The following table contains 7 films that contain aluminium. For each, the surface energy and mean nearest-neighbour distance were computed with MACE-MPA-0 in MACE 0.3.16.

```
crystal          crystal structure    film  surface energy (J/m²)  mean nearest-neighbour distance (Å)
AlGa2Bi3(100)                I-4m2   4.5 Å                    0.3                                 2.76
GaAl3As4(11-20)                R3m   8.0 Å                    0.6                                 2.45
Al3In2P5(100)                 Imm2   8.0 Å                    0.7                                 2.38
AlCuAg(100)                   I4mm  11.0 Å                    1.2                                 2.58
AlCu(100)                     C2/m   7.6 Å                    1.2                                 2.57
Al3CuRu(110)                  I4mm   8.8 Å                    1.2                                 2.54
CrAlMo(110)                   I4mm  10.8 Å                    2.1                                 2.53
```

The mean nearest-neighbour distance ranges from 2.38 Å for Al3In2P5(100) to 2.76 Å for AlGa2Bi3(100). No clear relation between the mean nearest-neighbour distance and the surface energy can be seen in this table. Although the mean nearest-neighbour distance is almost identical for Al3CuRu(110) (2.54 Å) and CrAlMo(110) (2.53 Å), the surface energy is 1.2 J/m² for the former and 2.1 J/m² for the latter.